# Mean nearest-neighbour distance, formation energy and density in a set of crystals that contain copper

Using UPET with PET-OMat-S, the mean nearest-neighbour distance, formation energy and density of 8 crystals that contain copper were calculated, and they are listed in the following table. The mean atomic mass was not calculated with the method above. It follows from the chemical formula.

\begin{tabular}{lrrrrr}
\hline
crystal & structure & mean nearest-neighbour distance (Å) & formation energy (eV/atom) & mean atomic mass (u) & density (g/cm³) \\
\hline
AlNi2Cu & Pmm2 & 2.494 & -0.267 & 51.98 & 7.40 \\
Cu5Pt & P-3m1 & 2.553 & -0.036 & 85.47 & 11.20 \\
Al12CuIr3 & Pmm2 & 2.515 & -0.482 & 60.25 & 6.40 \\
CuPtTe2 & P4/mmm & 2.763 & -0.079 & 128.46 & 10.02 \\
Cu2Sn & P4/nmm & 2.602 & -0.012 & 81.93 & 8.42 \\
InNiCuAg & F-43m & 2.712 & 0.065 & 86.23 & 9.33 \\
CaMgCuS3 & P-62m & 2.394 & -1.040 & 37.35 & 2.96 \\
CoCu3 & Cmmm & 2.486 & 0.122 & 62.39 & 8.97 \\
\hline
\end{tabular}

The mean nearest-neighbour distance of CuPtTe2, 2.763 Å, is the largest value in the table, and that of CaMgCuS3, 2.394 Å, is the smallest. The mean nearest-neighbour distance and the mean atomic mass tend to rise together: a larger mean nearest-neighbour distance usually goes with a higher mean atomic mass. The tendency does not hold for AlNi2Cu and CoCu3. Although the mean nearest-neighbour distance of AlNi2Cu is larger (2.494 Å against 2.486 Å), its mean atomic mass is lower (51.98 u against 62.39 u).